**Calculated density and band gap of crystals that contain sodium**

This table holds the density and band gap for 14 crystals that contain sodium. None of it is measured: the numbers were computed with AM05, using VASP.

<table>
<tr><th>crystal</th><th>structure</th><th>density (g/cm³)</th><th>band gap (eV)</th></tr>
<tr><td>NaI</td><td>rock salt</td><td>3.643</td><td>3.65</td></tr>
<tr><td>Na2Se</td><td>antifluorite</td><td>2.619</td><td>2.10</td></tr>
<tr><td>NaVS2</td><td>P-3m1</td><td>3.237</td><td>0.00</td></tr>
<tr><td>NaBiS2</td><td>P4/mmm</td><td>5.444</td><td>0.00</td></tr>
<tr><td>BaNaSnBiO6</td><td>F-43m</td><td>6.799</td><td>0.00</td></tr>
<tr><td>Na2Mg2CS</td><td>P4mm</td><td>2.117</td><td>0.67</td></tr>
<tr><td>NaTaO3</td><td>cubic perovskite</td><td>6.787</td><td>2.24</td></tr>
<tr><td>Na2LiCuS2</td><td>P-6m2</td><td>2.808</td><td>0.62</td></tr>
<tr><td>BaNaHfBiO6</td><td>F-43m</td><td>7.530</td><td>1.44</td></tr>
<tr><td>NaBiSe2</td><td>P4/mmm</td><td>6.333</td><td>0.00</td></tr>
<tr><td>NaBiTe2</td><td>P4/mmm</td><td>6.480</td><td>0.00</td></tr>
<tr><td>Na2LiCuSe2</td><td>P-6m2</td><td>3.775</td><td>0.30</td></tr>
<tr><td>Na2LiCuTe2</td><td>P-6m2</td><td>4.239</td><td>0.72</td></tr>
<tr><td>NaLi7</td><td>Im-3m</td><td>0.653</td><td>0.00</td></tr>
</table>

Knowing the density of a crystal here does not tell you much about its band gap. Of all the entries, BaNaHfBiO6 has the highest density, at 7.530 g/cm³, and NaLi7 has the lowest, at 0.653 g/cm³. Each step down the group in NaBiS2 5.444 g/cm³, NaBiSe2 6.333 g/cm³, NaBiTe2 6.480 g/cm³ brings a higher value of the density.